The following table gathers calculated values of the volume per atom, density and elastic constant C44 for 12 crystals that contain aluminium. All of them come from MACE-MPA-0 calculations carried out in MACE.

```json
[
  {"crystal": "CaHfAl2O6 (P4/mmm)", "volume per atom (Å³)": 9.98, "density (g/cm³)": 6.1, "C44 (GPa)": 121},
  {"crystal": "ScZr3Al12 (P4mm)", "volume per atom (Å³)": 17.21, "density (g/cm³)": 3.9, "C44 (GPa)": 76},
  {"crystal": "Al7Ni3 (Im-3m)", "volume per atom (Å³)": 14.68, "density (g/cm³)": 4.1, "C44 (GPa)": 52},
  {"crystal": "La3Al2CoO9 (P4/mmm)", "volume per atom (Å³)": 11.26, "density (g/cm³)": 6.6, "C44 (GPa)": 112},
  {"crystal": "AlGa3S6 (R3)", "volume per atom (Å³)": 18.54, "density (g/cm³)": 3.8, "C44 (GPa)": 15},
  {"crystal": "AlIn2AuSb4 (P-4m2)", "volume per atom (Å³)": 32.86, "density (g/cm³)": 5.9, "C44 (GPa)": 18},
  {"crystal": "AlCu2Ru (P4/mmm)", "volume per atom (Å³)": 12.91, "density (g/cm³)": 8.2, "C44 (GPa)": 85},
  {"crystal": "VAl (P4/mmm)", "volume per atom (Å³)": 14.34, "density (g/cm³)": 4.5, "C44 (GPa)": 113},
  {"crystal": "NbAlFe2 (Heusler)", "volume per atom (Å³)": 13.00, "density (g/cm³)": 7.4, "C44 (GPa)": 144},
  {"crystal": "ScAl2InSe6 (R3)", "volume per atom (Å³)": 23.09, "density (g/cm³)": 4.9, "C44 (GPa)": 22},
  {"crystal": "Sc2AlInN4 (I4/mmm)", "volume per atom (Å³)": 11.18, "density (g/cm³)": 5.3, "C44 (GPa)": 145},
  {"crystal": "Ca2AlAgTe4 (I-42m)", "volume per atom (Å³)": 38.35, "density (g/cm³)": 3.9, "C44 (GPa)": 8}
]
```

Of the crystals in the table, Sc2AlInN4 has the highest elastic constant C44, at 145 GPa, and Ca2AlAgTe4 the lowest, at 8 GPa. On the whole, the elastic constant C44 is lower in crystals whose volume per atom is larger, although not in every case.

The tendency breaks down for VAl and AlCu2Ru: VAl has the larger volume per atom of the two (14.34 Å³ against 12.91 Å³), yet its elastic constant C44 (113 GPa) is higher than that of AlCu2Ru (85 GPa). Compare AlCu2Ru and NbAlFe2: the volume per atom is 12.91 Å³ and 13.00 Å³, nearly identical, whereas the elastic constant C44 is 85 GPa and 144 GPa.